Computed values of volume per atom, band gap on the k-point mesh and net spin moment per atom for crystals that contain chromium

For 6 crystals that contain chromium, the volume per atom, band gap on the k-point mesh and net spin moment per atom were calculated with PBE+U, using VASP 6.6.1, and the results are collected in the following table. Gaps under 0.1 eV are given as zero.

| crystal | volume per atom (Å³) | gap on the k-point mesh (eV) | net moment per atom (μB) |
|---|---|---|---|
| SrCr4O9 (Pmmn) | 11.8 | 0.6 | 0.0 |
| LiCr2SbO6 (Cmm2) | 12.6 | 0.3 | 0.4 |
| Li4Cr5O12 (P-3) | 9.7 | 0.0 | 0.5 |
| Na2CrF6 (P-3) | 13.9 | 1.8 | 0.2 |
| Na3CrF7 (Cm) | 13.2 | 2.3 | 0.2 |
| CsCrNiF6 (Imma) | 15.9 | 3.7 | 0.0 |

If the crystals are compared pairwise, the one with the larger band gap on the k-point mesh mostly has the smaller net spin moment per atom. An exception to this is found in Na3CrF7 and SrCr4O9. The band gap on the k-point mesh of Na3CrF7 is larger (2.3 eV against 0.6 eV), yet its net spin moment per atom is larger, at 0.2 μB compared with 0.0 μB.